# Crystals that contain tin and their calculated effective electron mass, volume per atom, density and band gap

Calculations with PBE in VASP 6.6.1 supply the effective electron mass, volume per atom, density and band gap of 16 crystals that contain tin, and these values make up the table below.

| crystal | electron mass (mₑ) | volume per atom (Å³) | density (g/cm³) | band gap (eV) |
|---|---|---|---|---|
| HfSnO4 (I-4) | 1.02 | 29.7 | 3.4 | 3.664 |
| Sn3PO4F3 (R3) | 0.88 | 18.8 | 4.1 | 3.844 |
| ZrHf2SnO8 (Cmmm) | 0.60 | 12.8 | 7.5 | 2.696 |
| HfSi2SnO8 (P2) | 0.46 | 11.3 | 5.9 | 3.298 |
| BaSc2SnO6 (R32) | 0.40 | 13.9 | 5.3 | 1.157 |
| BaSrHfSnO6 (P4/n) | 0.37 | 14.3 | 7.2 | 3.785 |
| BaSr2MgSn2O8 (P-3m1) | 0.36 | 15.9 | 5.2 | 2.146 |
| Na4SnS4 (P-42_1c) | 0.32 | 24.5 | 2.6 | 2.083 |
| Ge6SnTe6Se (Cm) | 0.30 | 28.2 | 5.9 | 0.457 |
| Hf2SnPb3O9 (P4/mmm) | 0.30 | 14.2 | 9.7 | 2.401 |
| GeSn3O8 (P3m1) | 0.25 | 27.3 | 2.8 | 1.393 |
| RbSnCl3 (cubic perovskite) | 0.19 | 35.0 | 2.9 | 0.938 |
| ZnCdSnO4 (Pmc2_1) | 0.17 | 13.5 | 6.4 | 0.536 |
| CdSnO3 (Pnma) | 0.14 | 12.7 | 7.3 | 0.656 |
| Cs2Sn2Br3Cl3 (Pmmm) | 0.13 | 38.2 | 3.7 | 0.645 |
| MgSnN2 (P-4m2) | 0.11 | 14.3 | 5.0 | 0.758 |

A larger effective electron mass is generally accompanied by a larger band gap in this table. One exception is BaSc2SnO6. Its effective electron mass of 0.40 mₑ exceeds the 0.30 mₑ of Hf2SnPb3O9, while its band gap, at 1.157 eV, is smaller than that of Hf2SnPb3O9, at 2.401 eV. The effective electron mass ranges from 0.11 mₑ for MgSnN2 to 1.02 mₑ for HfSnO4. Averaged over the 5 crystals that contain hafnium, the effective electron mass is 0.55 mₑ. For the remaining crystals the mean is 0.30 mₑ.